Calculated volume per atom and formation energy of crystals that contain lanthanum

Calculations with SevenNet-0, carried out in SevenNet 0.13.0, provided the volume per atom and formation energy of the 9 crystals that contain lanthanum given in the table.

```
crystal     structure  volume per atom (Å³)  formation energy (eV/atom)
LaGaIn          P-6m2                  26.9                     -0.5646
LaAuO2           R-3m                  19.7                     -2.2335
Cs2LaTa2O8     P4/mmm                  18.2                     -2.6183
Ba2LaTaO6      P4/mmm                  16.9                     -2.9350
NaLaZr2O6       Fm-3m                  14.5                     -3.0243
LaTaO4           C2/c                  14.1                     -3.2981
CsLaTiNbO6      F-43m                  13.5                     -2.7052
LaF3            Fm-3m                  12.6                     -3.9644
La2MgTiO6      P2_1/c                  12.5                     -3.3104
```

Where the formation energy is higher, the volume per atom is mostly larger too. Counter to this tendency, the volume per atom of CsLaTiNbO6 (13.5 Å³) is smaller than that of NaLaZr2O6 (14.5 Å³), even though the formation energy of CsLaTiNbO6 is higher (-2.7052 eV/atom vs -3.0243 eV/atom). The volume per atom ranges from 12.5 Å³ for La2MgTiO6 to 26.9 Å³ for LaGaIn.